The table lists minimum optical phonon frequency, elastic constant C11 and formation energy for 8 crystals of space group F-43m, calculated with PET-OMat-S in UPET.

| crystal | min. optical phonon at Γ (cm⁻¹) | C11 (GPa) | formation energy (eV/atom) |
|---|---|---|---|
| Ni2AuSn | 109.14 | 123.6 | 0.027 |
| Mg2InTl | 70.55 | 25.2 | 0.026 |
| Mg2CdPb | 70.52 | 37.3 | −0.011 |
| ZnNiAuRh | 118.43 | 154.7 | −0.092 |
| TaW2Mo | 165.48 | 419.8 | −0.107 |
| BaAlCuH6 | 104.13 | 44.6 | −0.150 |
| ErYInCd | 96.60 | 66.3 | −0.431 |
| GdZnHgPt | 36.42 | 87.7 | −0.521 |

Of all entries, TaW2Mo has the highest elastic constant C11 at 419.8 GPa, while Mg2InTl has the lowest at 25.2 GPa. In most cases a higher minimum optical phonon frequency comes with a higher elastic constant C11. Mg2InTl and GdZnHgPt run against this: Mg2InTl has the higher minimum optical phonon frequency (70.55 cm⁻¹ against 36.42 cm⁻¹), yet its elastic constant C11 is lower, 25.2 GPa against 87.7 GPa. These calculations do not show whether all of these crystals can be made, and some exist only on paper.